Minimum direct gaps across a set of crystals that contain oxygen

The entries of the following table give the minimum direct gaps of 14 crystals that contain oxygen, as computed with HSE06@PBE in GPAW. The crystal structures were not relaxed with the method used for the properties but, in a preceding step, with PBE+D3(BJ). Unlike the other columns, the mean atomic mass does not come from the calculations. It is fixed by the formula of each crystal.

| crystal | mean atomic mass (u) | minimum direct gap (eV) |
|---|---|---|
| AlHO2 (Pnma) | 15.00 | 7.70 |
| RbKBr2O8 (R3m) | 34.36 | 4.95 |
| HfSnO4 (P-3m1) | 60.20 | 3.81 |
| ZrSO (P-4m2) | 46.43 | 3.04 |
| AgIO4 (I-42m) | 49.79 | 2.44 |
| LiSbO2 (P3m1) | 40.17 | 2.40 |
| ZnSn5O6 (P4mm) | 62.91 | 2.15 |
| Al2CdSiO6 (P-3m1) | 29.05 | 2.12 |
| Mg2CdSn3O6 (P4mm) | 51.10 | 2.04 |
| ZnSnO2 (Pmm2) | 54.02 | 1.95 |
| CdSn5O6 (Cm) | 66.83 | 1.88 |
| NbI2O (C2) | 90.68 | 1.70 |
| Zn2CdSn3O6 (P4mm) | 57.94 | 1.46 |
| Sn3PbO4 (P4mm) | 78.42 | 0.69 |

Sorting the crystals by mean atomic mass reveals a general tendency for the minimum direct gap to be smaller where the mean atomic mass is higher. The trend does not hold for every pair. For HfSnO4 the mean atomic mass is 60.20 u, higher than the 29.05 u of Al2CdSiO6, but the minimum direct gap of HfSnO4 is 3.81 eV, which is larger than the 2.12 eV found for Al2CdSiO6. Among all entries, the largest minimum direct gap is found for AlHO2 and the smallest minimum direct gap for Sn3PbO4, with values of 7.70 eV and 0.69 eV respectively.